## Mean nearest-neighbour distance, minimum direct gap and formation energy for a set of crystals of space group Fd-3m

Below are calculated values of mean nearest-neighbour distance, minimum direct gap and formation energy for 7 crystals of space group Fd-3m. The calculations used rSCAN in VASP. Unlike the other columns, the mean atomic mass follows directly from the formula.

\begin{tabular}{lrrrr}
\hline
crystal & mean atomic mass (u) & mean nearest-neighbour distance (Å) & minimum direct gap (eV) & formation energy (eV/atom) \\
\hline
Al2Si2O7 & 20.19 & 1.7952 & 5.176 & -2.895 \\
Sc2Si2O7 & 23.46 & 1.8412 & 4.370 & -3.431 \\
Zr3N4 & 47.10 & 2.1337 & 1.133 & -1.825 \\
Sn3N4 & 58.88 & 2.1190 & 0.964 & -0.006 \\
SnS2 & 60.94 & 2.5743 & 1.605 & -0.492 \\
Hf3N4 & 84.50 & 2.1041 & 1.482 & -1.976 \\
SnSe2 & 92.22 & 2.7215 & 0.781 & -0.412 \\
\hline
\end{tabular}

A larger minimum direct gap usually goes with a smaller mean nearest-neighbour distance here. This is a tendency, not a strict rule. SnS2 and Sn3N4 do not fit the tendency. The minimum direct gap is 1.605 eV for SnS2 and 0.964 eV for Sn3N4. The mean nearest-neighbour distance is 2.5743 Å for SnS2 and 2.1190 Å for Sn3N4, so the mean nearest-neighbour distance of SnS2 is larger. The mean nearest-neighbour distance ranges from 1.7952 Å for Al2Si2O7 to 2.7215 Å for SnSe2.